## Densities of states near the Fermi level of crystals of space group Pmn2_1

Below are the densities of states near the Fermi level of 7 crystals of space group Pmn2_1. They were calculated with PBE. The program was GPAW. All structures had already been relaxed with LDA. This is a different method from the one used for the values. The column for mean atomic mass needs no calculation. It is taken from the chemical formula.

| crystal | mean atomic mass (u) | DOS within 0.2 eV of the Fermi level (states/eV per atom) |
|---|---|---|
| ZrVSi2 | 50 | 0.645 |
| ZrTiN | 51 | 0.498 |
| CoNiSiGe | 55 | 0.346 |
| HfVSi2 | 71 | 0.623 |
| Pd2GeSn | 101 | 0.234 |
| Pt2SiGe | 123 | 0.229 |
| PtIrGe2 | 133 | 0.142 |

No crystal in the table has a density of states near the Fermi level above that of ZrVSi2, which is 0.645 states/eV per atom. None has a density of states near the Fermi level below that of PtIrGe2, which is 0.142 states/eV per atom. The table shows a tendency. The mean atomic mass mostly falls as the density of states near the Fermi level grows.

Compare HfVSi2 with ZrTiN. The density of states near the Fermi level is higher for HfVSi2 (0.623 states/eV per atom against 0.498 states/eV per atom). The mean atomic mass is higher for HfVSi2 (71 u against 51 u). This runs against the tendency. The mean density of states near the Fermi level is 0.238 states/eV per atom for the 4 crystals that contain germanium. It is 0.589 states/eV per atom for all other crystals.